In the table that follows, 10 films that contain nitrogen are listed together with their ionisation energy, electron affinity and minimum direct gap, as calculated with LAK in VASP 6.6.1. The crystal structures had been relaxed beforehand with PBEsol.

| crystal | crystal structure | film | ionisation energy (eV) | electron affinity (eV) | minimum direct gap (eV) |
|---|---|---|---|---|---|
| Si3N4(0001) | P6_3/m | 4.4 Å | 6.001 | 4.263 | 1.859 |
| BN(110) | – | 8 Å, B at the surface | 6.848 | 3.532 | 3.974 |
| Si4PN3O2(110) | – | 9 Å, P at the surface | 6.089 | 3.649 | 2.472 |
| ScIn2N3(110) | – | 11 Å, Sc at the surface | 3.717 | 2.762 | 1.035 |
| YInN2(001) | I4_1/amd | 11.6 Å | 3.857 | 3.387 | 0.740 |
| ScAlN2(001) | I4_1/amd | 4.2 Å | 3.795 | 2.377 | 1.418 |
| ScInN2(001) | I4_1/amd | 4.5 Å | 3.891 | 3.476 | 1.032 |
| NaNO2(100) | Imm2 | 5.3 Å | 5.619 | 2.899 | 2.863 |
| GaAlN2(11-20) | P3m1 | 9.4 Å | 6.084 | 3.187 | 2.896 |
| ScN(11-20) | P6_3/mmc | 9.2 Å | 3.271 | 2.063 | 1.208 |

Crystals with a higher ionisation energy tend to have a larger electron affinity as well. The tendency does not hold for BN(110) and Si3N4(0001). Here BN(110) has the higher ionisation energy (6.848 eV, against 6.001 eV for Si3N4(0001)), but its electron affinity, 3.532 eV, is smaller than the 4.263 eV found for Si3N4(0001).

At one end of the range lies Si3N4(0001), with an electron affinity of 4.263 eV, and at the other end lies ScN(11-20), with an electron affinity of 2.063 eV. A nearly equal ionisation energy is found for Si3N4(0001) (6.001 eV) and GaAlN2(11-20) (6.084 eV), whereas the electron affinity is 4.263 eV for the former and 3.187 eV for the latter.